Using VASP and PBEsol, we determined the formation energy and minimum direct gap of 18 crystals that contain indium. The table summarizes these results.

```
crystal	formation energy (eV/atom)	minimum direct gap (eV)
Sr2TaInO6 (Fm-3m)	-2.750	4.209
ScInBi2O6 (R-3)	-1.927	2.814
Ga3In3WO12 (R3)	-1.838	2.307
Al2Ga3InN6 (P31m)	-0.816	2.085
RbInS2 (P6_3/mmc)	-0.911	1.979
MgSc2In2CdO8 (Pm)	-2.328	1.784
AlGa2InP4 (I-42m)	-0.385	1.484
Sc5InN6 (P-6m2)	-1.600	1.372
YScIn2N4 (I-4m2)	-0.876	1.301
YSc3In4N8 (P3m1)	-0.875	1.025
AlIn2Cu3O6 (P-3m1)	-1.424	0.972
Ga2In3N5 (C2/m)	0.064	0.921
Ga5In2N7 (I-4m2)	-0.413	0.735
ScIn5N6 (P31m)	-0.313	0.668
YSc2InN4 (I-4m2)	-1.420	0.667
InAgS2 (R3m)	-0.374	0.605
In3P2N (Cmc2_1)	-0.097	0.271
Ca3In2As4 (Pnnm)	-0.833	0.169
```

The highest formation energy in the table was found for Ga2In3N5, at 0.064 eV/atom, and the lowest for Sr2TaInO6, at -2.750 eV/atom. A higher formation energy was, as a rule, accompanied by a smaller minimum direct gap.

The tendency did not hold for AlGa2InP4 compared with YSc2InN4: with a higher formation energy (-0.385 eV/atom against -1.420 eV/atom), AlGa2InP4 had a larger minimum direct gap, 1.484 eV against 0.667 eV. Grouping the crystals showed a mean formation energy of -2.053 eV/atom for the 5 that contain oxygen, against -0.681 eV/atom for all others.